The following table holds 6 films with (001) faces together with their mean nearest-neighbour distance and density of states near the Fermi level, all calculated by me with PBEsol in VASP 6.6.1.

| crystal | crystal structure | film | mean nearest-neighbour distance (Å) | DOS within 0.2 eV of the Fermi level (states/eV per atom) |
|---|---|---|---|---|
| In(001) | I4/mmm | 11.3 Å | 3.318 | 0.55 |
| Zn2Al3(001) | C2/m | 17.9 Å | 2.760 | 0.34 |
| Ni3Bi4(001) | C2/m | 16.3 Å | 2.609 | 0.60 |
| CoPd(001) | – | 9 Å, Pd at the surface | 2.483 | 1.30 |
| CoP(001) | Pnma | 10.9 Å | 2.177 | 0.41 |
| TaNbC2(001) | – | 9 Å, Nb at the surface | 2.131 | 0.42 |

I find the largest mean nearest-neighbour distance for In(001) (3.318 Å) and the smallest for TaNbC2(001) (2.131 Å). Sorting the crystals by mean nearest-neighbour distance does not bring their density of states near the Fermi level into any recognisable order.